**Calculated elastic constant C12 and lattice parameter a of crystals with the bcc structure**

We ran PET-OMat-S calculations in UPET 0.3.1 for 11 crystals with the bcc structure. The table shows the resulting elastic constant C12 and lattice parameter a.

```
crystal  C12 (GPa)   a (Å)
Na            7.43  4.1959
Li           12.72  3.4286
Tl           23.07  3.9746
In           35.21  3.8102
Sn           38.19  3.8114
Sb           51.32  3.7924
Bi           51.63  4.0226
Fe           81.94  2.8344
V           130.83  2.9952
Mo          152.14  3.1608
W           194.29  3.1859
```

The highest elastic constant C12 is found for W (194.29 GPa), the lowest elastic constant C12 for Na (7.43 GPa). In most cases, the crystal with the larger lattice parameter a has the lower elastic constant C12. Not all crystals follow this. Bi has a larger lattice parameter a than Li, 4.0226 Å against 3.4286 Å. Its elastic constant C12, 51.63 GPa, is still higher than the 12.72 GPa of Li.